## Formation energies of crystals that contain hafnium

The formation energies were calculated for 10 crystals that contain hafnium. The method is PBEsol. The program is GPAW. The column for mean atomic mass follows directly from each formula.

```
crystal               mean atomic mass (u)  formation energy (eV/atom)
Hf4ZnGa6Ag (C2/m)                      109                     −0.3929
HfNi2Sb (P6_3/mmc)                     104                     −0.5849
HfMn2 (P6_3/mmc)                        96                     −0.3088
HfCoB (P-62m)                           83                     −0.7129
Hf3SnO8 (P-4m2)                         65                     −3.0426
Zr2HfGeS8 (Pmm2)                        58                     −1.0036
HfWGe2O8 (Cmm2)                         53                     −2.1459
Hf2SiSnO8 (Pmmm)                        53                     −2.7011
HfTi7S8 (P-6m2)                         48                     −1.6430
Hf2Ti4SiGeO16 (I222)                    38                     −2.9328
```

The formation energy ranges from −3.0426 eV/atom for Hf3SnO8 to −0.3088 eV/atom for HfMn2. The formation energy and the mean atomic mass tend to rise together. A higher formation energy mostly goes with a higher mean atomic mass. The tendency does not hold for HfTi7S8 and Hf3SnO8. The formation energy of HfTi7S8 is higher (−1.6430 eV/atom, against −3.0426 eV/atom for Hf3SnO8). Its mean atomic mass is lower (48 u, against 65 u). Among the crystals, 4 contain oxygen. On average, their formation energy is −2.7056 eV/atom. The remaining crystals average −0.7743 eV/atom.